Calculated band gap, maximum atomic spin moment and volume per atom of crystals of space group Fm-3m

The following table gives the band gap, maximum atomic spin moment and volume per atom for 9 crystals of space group Fm-3m. Every entry is the result of a PBE calculation performed with Quantum ESPRESSO.

| crystal | band gap (eV) | max. spin moment of an atom (μB) | volume per atom (Å³) |
|---|---|---|---|
| FeNi7 | 0.0 | 2.886 | 10.99 |
| MnFeCo6 | 0.0 | 2.728 | 11.21 |
| MnPd6O8 | 0.0 | 2.525 | 12.06 |
| Ni3Pt | 0.0 | 0.672 | 12.30 |
| Sr2MgReO6 | 0.0 | 0.426 | 12.61 |
| NaLi2CrF6 | 2.3 | 2.356 | 13.53 |
| Ba2RuSnO6 | 0.0 | 1.187 | 13.93 |
| Sr2CdReO6 | 0.0 | 0.434 | 14.28 |
| Ba2CaIrO6 | 0.0 | 1.130 | 15.08 |

A larger maximum atomic spin moment goes, in most cases, with a smaller volume per atom. A counterexample: Ba2CaIrO6 (maximum atomic spin moment 1.130 μB, volume per atom 15.08 Å³) and Sr2MgReO6 (maximum atomic spin moment 0.426 μB, volume per atom 12.61 Å³). The maximum atomic spin moment of Ba2CaIrO6 is larger, yet its volume per atom is larger. If I take only the 5 crystals that contain oxygen, the mean volume per atom comes to 13.59 Å³. The remaining crystals give a mean of 12.01 Å³.

These results do not tell us which of the crystals can be made in practice. Several of them exist only as calculated structures.